## Calculated elastic constant C12 and Poisson's ratio of crystals of the CsCl type

Calculations with r2SCAN in the unnamed code were carried out for 11 crystals of the CsCl type. The table gives the resulting elastic constant C12 and Poisson's ratio. The mean atomic mass is obtained from the composition and does not depend on the calculations.

\begin{tabular}{lrrr}
\hline
crystal & C12 (GPa) & Poisson's ratio & mean atomic mass (u) \\
\hline
SrHg & 22 & 0.2648 & 144.1 \\
MgSc & 43 & 0.2373 & 34.6 \\
LaIn & 45 & 0.3111 & 126.9 \\
CaPd & 51 & 0.3408 & 73.2 \\
YIn & 57 & 0.3320 & 101.9 \\
ScCo & 80 & 0.2742 & 51.9 \\
ZnAg & 104 & 0.3803 & 86.6 \\
CoGe & 128 & 0.3983 & 65.8 \\
ZnCu & 129 & 0.3614 & 64.5 \\
ZnAu & 133 & 0.4237 & 131.2 \\
RuSi & 149 & 0.3172 & 64.6 \\
\hline
\end{tabular}

There is a general tendency for the elastic constant C12 to be higher in crystals with a higher Poisson's ratio. One departure from the trend concerns ZnAg and RuSi. With a Poisson's ratio of 0.3803, ZnAg lies above RuSi at 0.3172, but its elastic constant C12, 104 GPa, is lower than that of RuSi, 149 GPa. LaIn and RuSi differ little in Poisson's ratio, with 0.3111 and 0.3172 respectively, but considerably in elastic constant C12, with 45 GPa and 149 GPa. Descending one group of the periodic table gives the series ZnCu 129 GPa, ZnAg 104 GPa, ZnAu 133 GPa, along which the elastic constant C12 does not vary monotonically.